This table covers 8 crystals of the Cu3Au type. Their lattice parameter a and formation energy come from PBEsol calculations run in GPAW.

| crystal | a (Å) | formation energy (eV/atom) |
|---|---|---|
| FeCo3 | 3.499 | 0.0247 |
| Fe3Pt | 3.683 | -0.0345 |
| Cu3Ag | 3.715 | 0.0731 |
| MnZn3 | 3.729 | -0.0118 |
| V3Ge | 3.755 | -0.2486 |
| TaRh3 | 3.855 | -0.6143 |
| Ti3Co | 3.873 | -0.0251 |
| TaAg3 | 4.094 | 0.6164 |

The lattice parameter a and the formation energy vary here without an evident connection.